## Formation energy, Fermi velocity and maximum zone-centre phonon frequency without LO shift of crystals that contain indium

Calculated values of formation energy, Fermi velocity and maximum zone-centre phonon frequency without LO shift for 17 crystals that contain indium follow. Method: r2SCAN, program: GPAW. Mean atomic mass comes from the formula, not from the calculations.

| crystal | structure | mean atomic mass (u) | formation energy (eV/atom) | mean Fermi velocity (×10⁵ m/s) | max. phonon at Γ, no LO shift (cm⁻¹) |
|---|---|---|---|---|---|
| Al2In | CdI2 type | 56 | 0.18 | 13.59 | 269 |
| LiIn | CsCl type | 61 | −0.34 | 12.97 | 301 |
| LiIn | Fd-3m | 61 | −0.37 | 5.58 | 281 |
| InC | rock salt | 63 | 1.34 | 8.02 | 355 |
| AlInAs2 | P-3m1 | 73 | −0.18 | 6.15 | 269 |
| LiIn2Rh | Heusler | 85 | −0.51 | 9.47 | 333 |
| MgIn3 | Cu3Au type | 92 | −0.07 | 13.53 | 166 |
| InAs | rock salt | 95 | −0.17 | 8.00 | 114 |
| In2Ni | antifluorite | 96 | −0.20 | 10.10 | 180 |
| In2Ge | antifluorite | 101 | 0.11 | 8.95 | 115 |
| InAg3 | P-3m1 | 110 | 0.03 | 11.39 | 161 |
| InAg | C2/m | 111 | 0.00 | 12.69 | 156 |
| LaIn3 | Cu3Au type | 121 | −0.60 | 6.19 | 144 |
| InSnTe2 | P4/mmm | 122 | −0.31 | 6.38 | 99 |
| In2Au | antifluorite | 142 | −0.33 | 12.26 | 121 |
| In2Pb | antifluorite | 146 | 0.08 | 7.80 | 86 |
| YInAu2 | Heusler | 149 | −0.80 | 8.88 | 149 |

Where the maximum zone-centre phonon frequency without LO shift is higher, the mean atomic mass is usually lower. InAg and InAs go against this: InAg has the higher maximum zone-centre phonon frequency without LO shift (156 cm⁻¹ against 114 cm⁻¹), yet its mean atomic mass is higher, 111 u against 95 u. Mean maximum zone-centre phonon frequency without LO shift: 305 cm⁻¹ for the 3 entries that contain lithium, 170 cm⁻¹ for the rest.